**Calculated minimum direct gaps of crystals that contain selenium**

Listed here are minimum direct gaps for 15 crystals that contain selenium. The values were obtained from calculations with WC in Quantum ESPRESSO. Before these calculations, the structures were relaxed with r2SCAN. Unlike the other columns, the mean atomic mass follows from the formula alone.

| crystal | mean atomic mass (u) | minimum direct gap (eV) |
|---|---|---|
| Pb5Te4Se (I4/mmm) | 162.5 | 0.5 |
| Pb2SeS (Pmn2_1) | 131.4 | 0.3 |
| Sb2TeSeS (Cc) | 96.4 | 1.0 |
| Ge6Te5Se (Cm) | 96.1 | 0.7 |
| Zn5Te4Se (I-4m2) | 91.6 | 1.0 |
| Tl3SeO4F (I4/mcm) | 86.1 | 2.9 |
| BaTiSe3 (P3m1) | 84.4 | 0.6 |
| AlAgSe2 (I-42d) | 73.2 | 1.1 |
| ZnSe (wurtzite) | 72.2 | 1.2 |
| Y2CuPSe2 (I-4m2) | 71.7 | 1.2 |
| Zn2SeS (R3m) | 60.4 | 1.3 |
| VCu3SeS3 (R3m) | 52.1 | 1.3 |
| Al2CuPSe2 (I-4m2) | 51.1 | 0.9 |
| Zn2BeSeS2 (P3m1) | 47.1 | 1.8 |
| Na3SeO4F (I4/mcm) | 25.7 | 3.7 |

At the top of the range in minimum direct gap stands Na3SeO4F with 3.7 eV. At the bottom stands Pb2SeS with 0.3 eV. Crystals with a larger minimum direct gap mostly have a lower mean atomic mass. One exception is given by Tl3SeO4F and Al2CuPSe2, with values of minimum direct gap of 2.9 eV and 0.9 eV and values of mean atomic mass of 86.1 u and 51.1 u. Here the crystal with the larger minimum direct gap, Tl3SeO4F, has the higher mean atomic mass. A second departure is seen between Sb2TeSeS and BaTiSe3. The minimum direct gap is larger for Sb2TeSeS (1.0 eV) than for BaTiSe3 (0.6 eV), whereas the mean atomic mass is higher for Sb2TeSeS (96.4 u) than for BaTiSe3 (84.4 u).